### Exercise: change in volume per atom, distance to the site's neighbours and density of states near the Fermi level for a set of point defects in crystals that contain titanium

The table below listed the change in volume per atom, distance to the site's neighbours and density of states near the Fermi level of 7 point defects in crystals that contain titanium, all calculated with PBEsol in the unnamed code.

```
crystal    crystal structure                      defect  change in volume (%)  mean distance to neighbours (Å)  DOS within 0.4 eV of the Fermi level (states/eV per atom)
ThTiB4                  Cmmm                     6.25% C                −1.339                             1.85                                                      0.281
TiPd3               P6_3/mmc                    2.78% Au                 0.406                             2.76                                                      0.541
Ti2N                I4_1/amd                       10% C                 0.604                             2.07                                                      0.474
Ti3Al8W                 Amm2  Zr-doped, cell of 36 atoms                 1.263                             2.86                                                      0.514
TiWO4                     Cm                      25% Nb                 1.813                             2.03                                                      0.267
Hf2Ti3CN4               R-3m                       25% B                 3.632                             2.29                                                      0.352
Ti2CN                   Pmmn                    12.5% Pb                 7.808                             2.29                                                      0.355
```

Reading down the column, we found the highest density of states near the Fermi level for TiPd3 with 2.78% Au (0.541 states/eV per atom) and the lowest density of states near the Fermi level for TiWO4 with 25% Nb (0.267 states/eV per atom). On the whole, the density of states near the Fermi level was higher where the distance to the site's neighbours was larger. For Hf2Ti3CN4 with 25% B compared with Ti2N with 10% C, the tendency was reversed. The distance to the site's neighbours was 2.29 Å against 2.07 Å, while the density of states near the Fermi level was 0.352 states/eV per atom against 0.474 states/eV per atom, so Hf2Ti3CN4 with 25% B had the larger distance to the site's neighbours and still the lower density of states near the Fermi level. The crystals Ti2N with 10% C and TiWO4 with 25% Nb had nearly the same distance to the site's neighbours, 2.07 Å and 2.03 Å, but clearly different densities of states near the Fermi level, 0.474 states/eV per atom and 0.267 states/eV per atom.